Point defects in crystals that contain titanium: calculated maximum atomic spin moment and density of states near the Fermi level

Calculations with the unnamed plane-wave code at the r2SCAN level supply the maximum atomic spin moment and density of states near the Fermi level of the 10 point defects in crystals that contain titanium assembled in the table. The crystal structures used here had previously been relaxed with PBEsol.

\begin{tabular}{lrrrr}
\hline
crystal & crystal structure & defect & max. spin moment of an atom (μB) & DOS within 0.4 eV of the Fermi level (states/eV per atom) \\
\hline
ZrHfTiN3 & P3m1 & V-doped, cell of 24 atoms & 1.662 & 0.34 \\
MgTiCo6C2 & P4/mmm & C vacancy, cell of 39 atoms & 1.336 & 0.55 \\
Sr2TiFeO6 & P4/mmm & Pt-doped, cell of 40 atoms & 3.230 & 0.09 \\
Ti2Al3Co3 & R3m & 8.33\% Cd & 2.140 & 0.79 \\
Ba2TiRuO6 & P4/mmm & O vacancy (next to 2 Ru), cell of 29 atoms & 1.188 & 0.23 \\
TiAs & NiAs type & Fe-doped, −0.8\% biaxial strain in the (0001) plane, cell of 36 atoms & 2.801 & 0.69 \\
TiCdNi & P-62m & Ti vacancy, cell of 26 atoms & 0.475 & 0.80 \\
TiVC2 & P4/mmm & Mn-doped, cell of 32 atoms & 2.279 & 0.40 \\
TiMnRh2 & Heusler & Mn-on-Rh antisite, cell of 32 atoms & 3.926 & 0.35 \\
TiAlO3 & R3c & Ti vacancy, cell of 39 atoms & 0.493 & 0.24 \\
\hline
\end{tabular}

Pt-doped Sr2TiFeO6 has the lowest density of states near the Fermi level in the table, 0.09 states/eV per atom, whereas that of the Ti vacancy in TiCdNi, 0.80 states/eV per atom, is the highest. Across the table, the maximum atomic spin moment and the density of states near the Fermi level appear largely unrelated. For the 3 crystals that contain oxygen, the mean density of states near the Fermi level comes to 0.19 states/eV per atom, and for the remaining crystals to 0.56 states/eV per atom.